The table lists the minimum direct gaps of 11 crystals that contain germanium, calculated with optB88-vdW in SIESTA. All structures were first relaxed with PBEsol and then used for these calculations. The column of mean atomic mass is fixed by the composition and does not depend on the calculations.

| crystal | structure | minimum direct gap (eV) | mean atomic mass (u) |
|---|---|---|---|
| Ge3SnS4 | Pm | 0.19 | 58 |
| GeTe | R3m | 0.52 | 100 |
| Y3GeF5 | P-62m | 0.54 | 48 |
| GeSnO4 | P-42_1m | 0.76 | 43 |
| TiGeO4 | Cmmm | 1.17 | 31 |
| Ge3N4 | P6_3/m | 2.16 | 39 |
| SiGeO4 | Cmmm | 2.90 | 27 |
| Y2Ge2O7 | Fd-3m | 3.45 | 40 |
| Si2GeN4 | P2_1/m | 3.81 | 26 |
| Si2GeN4 | Pm | 4.05 | 26 |
| TiGe2O6 | C2 | 4.18 | 32 |

At the top of the minimum direct gap scale stands TiGe2O6 with 4.18 eV, at the bottom Ge3SnS4 with 0.19 eV. Ordered by minimum direct gap, the crystals fall roughly into the reverse order of mean atomic mass. Y2Ge2O7 is an exception: its minimum direct gap is larger than that of TiGeO4 (3.45 eV against 1.17 eV), yet its mean atomic mass is higher (40 u against 31 u). A mean minimum direct gap of 3.59 eV is found for the 3 crystals that contain silicon, compared with 1.62 eV for all others.